# Computed mean nearest-neighbour distance, formation energy and entropy at 298 K of crystals of space group I4/mmm

For 15 crystals of space group I4/mmm, the table gives the mean nearest-neighbour distance, formation energy and entropy at 298 K calculated with PET-OMAD-S in UPET.

```
crystal     mean nearest-neighbour distance (Å)  formation energy (eV/atom)  entropy at 298 K (J/(K·mol of atoms))
Hf2Cu                                      2.81                       -0.16                                     43
Sr5CaBi2N2                                 2.75                       -0.98                                     40
TaW2                                       2.74                       -0.09                                     35
NbPd3                                      2.74                       -0.47                                     34
Al3Cu                                      2.75                       -0.03                                     32
LuRu2Si2                                   2.50                       -0.85                                     30
NbMo2                                      2.73                       -0.10                                     29
Sc2Al5Rh                                   2.83                       -0.56                                     27
YRu2Si2                                    2.51                       -0.94                                     27
NbAl3                                      2.70                       -0.42                                     24
HfTa2C3                                    2.22                       -0.82                                     22
Zr2HfC3                                    2.32                       -0.96                                     19
Zr2TiN3                                    2.17                       -1.92                                     19
HfTi2C3                                    2.13                       -0.90                                     16
Zr3TiH8                                    1.97                       -0.64                                     11
```

In most cases, the crystals whose mean nearest-neighbour distance is larger also have a higher entropy at 298 K. Compared with TaW2, Sc2Al5Rh has the larger mean nearest-neighbour distance (2.83 Å against 2.74 Å), yet its entropy at 298 K, at 27 J/(K·mol of atoms) against 35 J/(K·mol of atoms), is lower. A similar mean nearest-neighbour distance does not imply a similar entropy at 298 K: Hf2Cu and Sc2Al5Rh have 2.81 Å and 2.83 Å, but 43 J/(K·mol of atoms) and 27 J/(K·mol of atoms). With 43 J/(K·mol of atoms), Hf2Cu has the highest entropy at 298 K listed, while Zr3TiH8 has the lowest at 11 J/(K·mol of atoms). The 3 crystals that contain titanium have a mean entropy at 298 K of 15 J/(K·mol of atoms), the others one of 30 J/(K·mol of atoms).